For each of 19 films with (010) faces, the table shows the electron affinity and ionisation energy. These are calculated values (HSE06@PBE, GPAW). All structures had been relaxed with LDA before these calculations.

```
crystal	crystal structure	film	electron affinity (eV)	ionisation energy (eV)
SnSiO4(010)	Cmmm	6.4 Å	5.34	8.84
Ta2O5(010)	Cmmm	6.4 Å	2.97	6.80
MgZn2S3(010)	Cm	17.2 Å	2.89	6.75
Si2GeN4(010)	P2_1/m	4.4 Å	4.78	6.72
ZrPbS3(010)	Pnma	3.7 Å	3.45	6.71
Ga3AlN4(010)	Cm	6.3 Å	3.24	6.66
HfSnS3(010)	Pnma	3.7 Å	3.65	6.64
Zn3SeS2(010)	Cc	17.2 Å	3.23	6.60
ZnCd2SeS2(010)	Cm	8.0 Å	3.70	6.49
LaYO3(010)	P2_1/m	3.7 Å	1.20	5.73
AlIn2As2P(010)	Cm	8.2 Å	3.64	5.57
Ga3AlAs4(010)	Cm	9.9 Å	3.65	5.56
Al2In2As3P(010)	Cm	10.2 Å	4.05	5.51
GaAlAs2(010)	Cm	17.9 Å	3.60	5.45
GeSnS2(010)	Cm	3.9 Å	3.59	5.30
GaIn2AsP2(010)	Imm2	6.1 Å	4.29	5.23
Ga2InAs3(010)	Imm2	18.3 Å	3.97	5.20
Pb2SeS(010)	C2/m	8.4 Å	3.30	4.98
ZrO2(010)	P2_1/c	10.4 Å	1.27	4.69
```

The range of electron affinity runs from 1.20 eV for LaYO3(010) up to 5.34 eV for SnSiO4(010). Knowing the electron affinity of a crystal in this table says little about its ionisation energy. The mean electron affinity is 2.69 eV among the 4 crystals that contain oxygen and 3.67 eV among the others.